Table of elastic constant C12, Poisson's ratio and minimum optical phonon frequency for crystals of space group R-3m that contain hafnium

For 9 crystals of space group R-3m that contain hafnium, elastic constant C12, Poisson's ratio and minimum optical phonon frequency were computed with PET-MAD-S 1.6, using UPET 0.3.1, and are collected below.

```
crystal	C12 (GPa)	Poisson's ratio	min. optical phonon at Γ (cm⁻¹)
YHf2	38	0.2128	72.7
Hf3Ti4N7	135	0.2533	74.2
Zr2HfAl2N5	137	0.2442	78.2
Zr2Hf3N5	117	0.2512	81.1
Zr2Hf2PC3	95	0.2102	83.4
Hf2Mo2CN3	174	0.2621	87.2
Zr2HfTi2N5	114	0.2363	89.5
ZrHf3N4	119	0.2545	89.5
YHfC2	70	0.2060	140.7
```

At the top of the range sits Hf2Mo2CN3, with a Poisson's ratio of 0.2621. YHfC2 is at the bottom with 0.2060. Sorting by elastic constant C12 roughly sorts by Poisson's ratio as well, with a higher elastic constant C12 usually meaning a higher Poisson's ratio.

Not every pair follows the tendency. The elastic constant C12 of Zr2HfAl2N5 is higher than that of ZrHf3N4 (137 GPa versus 119 GPa), while its Poisson's ratio of 0.2442 is lower than the 0.2545 of ZrHf3N4. The 6 crystals that contain nitrogen have a mean Poisson's ratio of 0.2503, against 0.2097 for the rest.